**Calculated bulk modulus, shear modulus, maximum zone-centre phonon frequency without LO shift and density of crystals of space group Pmmm**

For 9 crystals of space group Pmmm, the bulk modulus, shear modulus, maximum zone-centre phonon frequency without LO shift and density given below were calculated with PBE, using the unnamed plane-wave code.

\begin{tabular}{lrrrr}
\hline
crystal & bulk modulus (GPa) & shear modulus (GPa) & max. phonon at Γ, no LO shift (cm⁻¹) & density (g/cm³) \\
\hline
BaSrGa4 & 38.7 & 27.82 & 207 & 5.0 \\
Zn2NiCu & 129.5 & 41.55 & 229 & 8.4 \\
Mn2AlGa & 131.2 & 76.38 & 318 & 6.4 \\
TaGaB4 & 217.6 & 118.84 & 817 & 8.7 \\
Ti2TaNbRu4 & 228.2 & 79.26 & 287 & 10.5 \\
TiIr2RuO8 & 251.5 & 99.11 & 738 & 8.5 \\
Ti4Al3Ga & 114.8 & 69.82 & 327 & 4.4 \\
Al3CoRu2 & 194.2 & 107.78 & 376 & 7.3 \\
SiGe2SnO8 & 205.1 & 115.44 & 854 & 5.8 \\
\hline
\end{tabular}

Crystals with a higher bulk modulus generally have a higher density as well. SiGe2SnO8 departs from this tendency: its bulk modulus is higher than that of Zn2NiCu (205.1 GPa against 129.5 GPa), yet its density is lower (5.8 g/cm³ against 8.4 g/cm³). The mean density is 8.8 g/cm³ for the 3 crystals that contain ruthenium and 6.5 g/cm³ for the rest.